The table lists the density of states near the Fermi level and degree of spin polarisation near the Fermi level of 8 crystals that contain germanium. All values were calculated with r2SCAN in the unnamed code. Structural relaxation had been done with PBEsol before these calculations.

| crystal | DOS within 0.2 eV of the Fermi level (states/eV per atom) | degree of spin polarisation (%) |
|---|---|---|
| NbMnGe2 (P2_1) | 0.5 | 0.43 |
| FeNi3Ir3Ge (P4mm) | 0.8 | 3.19 |
| ThMn2Ge2 (I4/mmm) | 0.8 | 19.24 |
| VFeGe (P-62m) | 0.6 | 26.35 |
| VZn2Ge (P4/mmm) | 0.5 | 46.74 |
| FeCo3Ni3Ge (P4mm) | 0.7 | 58.35 |
| Mn2GaCo4Ge (R-3m) | 0.4 | 58.51 |
| Co6SiGe2 (P-6) | 0.8 | 62.03 |

The density of states near the Fermi level and the degree of spin polarisation near the Fermi level show no clear relation in this table.

Some of these crystals exist only on paper. The calculations do not show whether all of them can be made.